## Calculated outward shift of the neighbours, maximum shift of a host atom and defect formation energy for magnesium vacancies

The outward shift of the neighbours, maximum shift of a host atom and defect formation energy given below were computed for 6 magnesium vacancies at the PET-MAD-S 1.6 level, with UPET used for all runs.

| crystal | crystal structure | defect | mean outward shift of neighbours (Å) | max. shift of a host atom (Å) | defect formation energy (eV) |
|---|---|---|---|---|---|
| MgPb2SeS2 | Immm | Mg vacancy, cell of 29 atoms | 0.27 | 0.278 | 3.67 |
| Li2Mg3As2Se | P4/mmm | Mg vacancy (6-fold site), cell of 31 atoms | 0.13 | 0.257 | 2.42 |
| MgAg2 | C2/m | Mg vacancy, cell of 35 atoms | -0.04 | 0.098 | 0.87 |
| Sr3Mg2Zr3 | P-4m2 | Mg vacancy (8-fold site), cell of 31 atoms | -0.13 | 0.698 | 0.86 |
| Mg14AlBi | P-6m2 | Mg vacancy (next to 1 Al, 1 Bi and 10 Mg), cell of 31 atoms | -0.03 | 0.134 | 0.75 |
| MgTl | CsCl type | Mg vacancy, cell of 31 atoms | -0.15 | 0.146 | 0.08 |

The largest outward shift of the neighbours in the table is found for the Mg vacancy in MgPb2SeS2 (0.27 Å), and the smallest outward shift of the neighbours for the Mg vacancy in MgTl (-0.15 Å). Where a crystal has a larger outward shift of the neighbours than another, its defect formation energy is in most cases higher as well. A counterexample is given by the Mg vacancy in Mg14AlBi and the Mg vacancy in MgAg2. Although the Mg vacancy in Mg14AlBi has the larger outward shift of the neighbours (-0.03 Å against -0.04 Å), a lower defect formation energy is obtained for it (0.75 eV against 0.87 eV).

The defects are neutral, and their energies refer to atoms exchanged with the pure elements.